### Calculated values: band gaps of crystals of space group R-3c

We calculated the band gaps of 6 crystals of space group R-3c with revPBE in FLEUR MaX-R8.1. The table collects the results. The calculations use structures previously relaxed with PBE. Mean atomic masses are obtained from the formulas alone and are not results of the calculations.

| crystal | mean atomic mass (u) | band gap (eV) |
|---|---|---|
| In2O3 | 55.5 | 1.019 |
| Al2O3 | 20.4 | 5.937 |
| Ga2O3 | 37.5 | 2.426 |
| YAlO3 | 32.8 | 5.096 |
| InF3 | 43.0 | 4.198 |
| Al2S3 | 30.0 | 2.529 |

Of all entries, Al2O3 has the largest band gap and In2O3 the smallest band gap, with 5.937 eV and 1.019 eV. The crystals with a larger band gap mostly have a lower mean atomic mass. Against this tendency, YAlO3 has a larger band gap than Al2S3 (5.096 eV and 2.529 eV) and still a higher mean atomic mass (32.8 u and 30.0 u). The band gap drops at each step along Al2O3 5.937 eV, Ga2O3 2.426 eV, In2O3 1.019 eV, in which one element moves down its group. The 3 crystals that contain aluminium have a mean band gap of 4.521 eV, the others one of 2.548 eV.